### Data set: films with (100) faces that contain oxygen and their electron affinity, band gap and ionisation energy

We consider 9 films with (100) faces that contain oxygen. For each of them, electron affinity, band gap and ionisation energy were calculated with RPBE, using VASP 6.6.1. Before these calculations, all structures had been relaxed with PBEsol.

```
crystal         crystal structure    film  electron affinity (eV)  band gap (eV)  ionisation energy (eV)
GaInO3(100)                  C2/m  12.7 Å                   4.541          1.973                     6.5
Nb2O5(100)                   Pmmn   9.5 Å                   4.082          2.065                     6.1
GeO2(100)                P4_2/mnm  11.1 Å                   6.151          2.114                     8.3
TiO2(100)                P4_2/mnm   6.9 Å                   5.499          2.150                     7.6
ZrSiO4(100)                 I-4m2   9.3 Å                   2.499          2.708                     5.2
Sr2HfTiO6(100)               I4/m  11.2 Å                   2.948          3.083                     6.0
NbGaO4(100)                  C2/m   6.0 Å                   3.722          3.650                     7.4
YScO3(100)                   C2/m   5.8 Å                   1.854          3.656                     5.5
HfO2(100)                  Pca2_1  10.4 Å                   2.783          4.229                     7.0
```

The largest band gap in the table belongs to HfO2(100), at 4.229 eV. The smallest belongs to GaInO3(100), at 1.973 eV. The band gap and the electron affinity are roughly opposed here. A larger band gap generally comes with a smaller electron affinity.

An exception to the trend: GeO2(100) has a larger band gap than GaInO3(100) (2.114 eV against 1.973 eV), but a larger electron affinity (6.151 eV against 4.541 eV). Two crystals can match in the band gap and still differ in the electron affinity. For NbGaO4(100) and YScO3(100) the band gaps are 3.650 eV and 3.656 eV. The electron affinities are 3.722 eV and 1.854 eV.